Silicon vacancies: maximum shift of a host atom, outward shift of the neighbours and defect formation energy

The table gives maximum shift of a host atom, outward shift of the neighbours and defect formation energy of 7 silicon vacancies. These are calculated values, obtained with PET-OMAD-S in UPET.

| crystal | crystal structure | defect | max. shift of a host atom (Å) | mean outward shift of neighbours (Å) | defect formation energy (eV) |
|---|---|---|---|---|---|
| Si3C | P-4m2 | Si vacancy (next to 2 C), cell of 31 atoms | 0.489 | 0.29 | 0.954 |
| Si7C | P-4m2 | Si vacancy (site 3 of 4), cell of 31 atoms | 0.418 | -0.39 | 2.632 |
| Li15Si4 | I-43d | Si vacancy, cell of 37 atoms | 0.205 | 0.13 | 0.146 |
| W2MoSi4Ge2 | Imm2 | Si vacancy (next to 4 Ge, 1 Mo, 1 Si and 4 W), cell of 26 atoms | 0.169 | -0.01 | 1.891 |
| NbWSi3Ge | Amm2 | Si vacancy (next to 3 Ge, 3 Nb, 2 Si and 2 W), cell of 35 atoms | 0.130 | 0.00 | 2.327 |
| NbAlSiC | R3m | Si vacancy, cell of 27 atoms | 0.118 | -0.02 | 1.750 |
| Mo3Si | Pm-3n | Si vacancy, cell of 31 atoms | 0.016 | -0.02 | 4.258 |

In most cases, a higher defect formation energy goes with a smaller outward shift of the neighbours. An exception: the Si vacancy in NbWSi3Ge has a higher defect formation energy than the Si vacancy in NbAlSiC (2.327 eV, 1.750 eV), but a larger outward shift of the neighbours (0.00 Å, -0.02 Å). The defect formation energy ranges from 0.146 eV for the Si vacancy in Li15Si4 to 4.258 eV for the Si vacancy in Mo3Si.